**Calculated surface energy and mean nearest-neighbour distance of films with (001) faces**

Here we have 8 films with (001) faces. For each one, the surface energy and mean nearest-neighbour distance were calculated with MACE-MPA-0 in MACE.

| crystal | crystal structure | film | surface energy (J/m²) | mean nearest-neighbour distance (Å) |
|---|---|---|---|---|
| AlGaO3(001) | C2/m | 11.2 Å | 1.871 | 1.831 |
| SnSO(001) | P2_13 | 8.6 Å | 0.743 | 2.155 |
| Ni2SiGe(001) | P2_1/m | 17.0 Å | 1.305 | 2.317 |
| NiSi(001) | P2_13 | 9.0 Å | 1.240 | 2.328 |
| Mn2Co(001) | Fmmm | 12.0 Å | 2.928 | 2.373 |
| Al3Fe2(001) | I4/mmm | 7.1 Å | 1.114 | 2.432 |
| FeAgAs(001) | P4/nmm | 6.1 Å | 0.579 | 2.517 |
| MoGe2(001) | Pnma | 8.5 Å | 1.965 | 2.598 |

In the table, MoGe2(001) has the largest mean nearest-neighbour distance. That value is 2.598 Å. At the other end sits AlGaO3(001), with 1.831 Å. The mean nearest-neighbour distance and the surface energy do not track each other here. Knowing one tells you little about the other.